The band gap and density of crystals of three elements

This table collects calculated values of band gap and density for 17 crystals of three elements. The calculations used PBE+U as implemented in the unnamed code. The mean atomic mass in the table comes from the chemical formula, not from the calculations.

| crystal | structure | band gap (eV) | density (g/cm³) | mean atomic mass (u) |
|---|---|---|---|---|
| CaCO3 | R-3c | 5.06 | 2.62 | 20 |
| Mg7ZnO8 | Cmmm | 3.83 | 3.89 | 23 |
| TiSiO4 | R3m | 3.82 | 1.85 | 23 |
| TiSiO4 | P4_122 | 3.76 | 1.86 | 23 |
| MgTa2O6 | Amm2 | 3.70 | 5.06 | 54 |
| TiSiO4 | Pmma | 3.49 | 1.86 | 23 |
| HfTi3O8 | I-42m | 2.89 | 5.90 | 38 |
| LiCoO2 | R-3m | 2.87 | 4.92 | 24 |
| MgV2O6 | Amm2 | 2.32 | 2.66 | 25 |
| LiInO2 | R-3m | 2.25 | 5.65 | 38 |
| HfGeO4 | Cmmm | 1.50 | 7.70 | 53 |
| HfGeO4 | P-4m2 | 1.00 | 7.97 | 53 |
| GaCuSe2 | I-42d | 0.70 | 5.26 | 73 |
| WMo2O9 | P-3m1 | 0.25 | 5.16 | 43 |
| CaMg4Sc | F-43m | 0.00 | 1.96 | 30 |
| TaNbO4 | Cmmm | 0.00 | 7.79 | 56 |
| CaLaMg4 | F-43m | 0.00 | 2.70 | 46 |

Where the mean atomic mass is higher, the density is usually higher too. MgTa2O6 and HfTi3O8 form an exception. The mean atomic mass of MgTa2O6 (54 u) is higher than that of HfTi3O8 (38 u). Even so, the density of MgTa2O6 (5.06 g/cm³) is lower than that of HfTi3O8 (5.90 g/cm³).

The lower density of MgTa2O6 compared with HfTi3O8 comes from the room its atoms occupy. Its volume per atom is 17.6 Å³, against 10.6 Å³ for HfTi3O8. This outweighs the heavier atoms of MgTa2O6. At 7.97 g/cm³, the density of HfGeO4 (P-4m2) is the highest in the table. At the other end stands TiSiO4 (R3m), with 1.85 g/cm³.